Data on density and mean nearest-neighbour distance for crystals of space group Immm

Calculations with PBE+D3 in CP2K supplied the density and mean nearest-neighbour distance shown here for 7 crystals of space group Immm. Only the formula is needed for the mean atomic mass, so it is not a result of the calculations.

| crystal | mean atomic mass (u) | density (g/cm³) | mean nearest-neighbour distance (Å) |
|---|---|---|---|
| Ba3Al2Si2 | 74.59 | 4.0 | 2.95 |
| Zn2Al3 | 42.34 | 4.5 | 2.74 |
| Sr2CuO3 | 47.80 | 5.4 | 2.15 |
| MgZn2Se3 | 65.33 | 5.5 | 2.67 |
| Sn3PbO8 | 57.61 | 7.2 | 2.11 |
| Zn2HgSe3 | 94.71 | 7.6 | 2.65 |
| SnPb3O8 | 72.36 | 8.4 | 2.15 |

Among all entries, SnPb3O8 shows the highest density (8.4 g/cm³) and Ba3Al2Si2 the lowest (4.0 g/cm³). Crystals with a higher density mostly have a smaller mean nearest-neighbour distance, though there are exceptions. Consider Zn2HgSe3 and Sr2CuO3. Although the density of Zn2HgSe3 is higher (7.6 g/cm³ against 5.4 g/cm³), its mean nearest-neighbour distance is larger: 2.65 Å against 2.15 Å. Of the entries, 3 contain oxygen. Their mean density is 7.0 g/cm³, against 5.4 g/cm³ for the remainder.